I ran PBEsol calculations in VASP for 14 crystals that contain fluorine, and the table collects the resulting volume per atom, band gap and density. The mean atomic mass in the table follows from the formula alone, not from any calculation.

```
crystal                    volume per atom (Å³)  mean atomic mass (u)  band gap (eV)  density (g/cm³)
LiAlF4 (P-43m)                           11.802                    18            7.0            2.578
Sr4Cl7F (P-43m)                          26.261                    51            4.9            3.255
Rb2IF (P4/mmm)                           39.449                    79            3.9            3.334
BiCl2F (P4/mmm)                          32.447                    75            1.3            3.824
NaCdF3 (cubic perovskite)                16.659                    38            2.5            3.836
RbZnCO3F (P-6m2)                         13.236                    33            1.0            4.120
Rb2SrZnF6 (P4/mmm)                       17.648                    44            4.4            4.120
Li3WF6 (Fm-3m)                           12.248                    32            0.0            4.320
InSbOF5 (C2/m)                           15.750                    43            0.6            4.580
Mg2MoN2F (P-6m2)                         11.329                    32            0.0            4.680
BaMnF6 (R-3m)                            13.530                    38            2.3            4.698
CsCdCO3F (P-6m2)                         15.573                    46            1.4            4.940
TlSbF8 (Amm2)                            13.787                    48            1.4            5.759
TaO2F (P4_2/mmc)                         15.026                    58            2.0            6.408
```

I see a general tendency for the mean atomic mass to be higher when the volume per atom is larger. It is a tendency, not a law. NaCdF3 and TlSbF8 break the pattern. With 16.659 Å³, NaCdF3 has the larger volume per atom (against 13.787 Å³ for TlSbF8), while its mean atomic mass of 38 u is lower than the 48 u of TlSbF8. Rb2IF has the largest volume per atom here (39.449 Å³), while Mg2MoN2F sits at the other end with 11.329 Å³.